**Calculated density of states near the Fermi level and Fermi velocity of crystals of three elements**

Here I report calculated density of states near the Fermi level and Fermi velocity for 9 crystals of three elements. All values come from PBE calculations carried out in SIESTA.

```
crystal  structure  DOS within 0.2 eV of the Fermi level (states/eV per atom)  mean Fermi velocity (×10⁵ m/s)
CoNiPd        P3m1                                                       1.26                            2.92
Ni2AgSn    Heusler                                                       0.61                            5.75
Mn2ZnAg     P4/mmm                                                       0.86                            3.55
Na2SeO      P4/mmm                                                       0.70                            4.12
ZrVC2       P4/mmm                                                       0.49                            3.92
Al2NiAg        R3m                                                       0.50                            5.22
Li2LaSn    Heusler                                                       0.35                            6.41
MnFeNi        P3m1                                                       1.33                            2.70
TiMoSi2      P-6m2                                                       0.47                            3.97
```

Across the table, the density of states near the Fermi level and the Fermi velocity broadly move in opposite directions. An exception: Ni2AgSn has a higher density of states near the Fermi level than TiMoSi2 (0.61 states/eV per atom against 0.47 states/eV per atom), yet its Fermi velocity of 5.75 ×10⁵ m/s is higher than the 3.97 ×10⁵ m/s of TiMoSi2. The tendency fails as well for Na2SeO against ZrVC2: the density of states near the Fermi level is higher for Na2SeO (0.70 states/eV per atom vs. 0.49 states/eV per atom), but the Fermi velocity of Na2SeO is higher (4.12 ×10⁵ m/s vs. 3.92 ×10⁵ m/s). The 4 crystals that contain nickel have a mean density of states near the Fermi level of 0.93 states/eV per atom, against 0.57 states/eV per atom for the rest.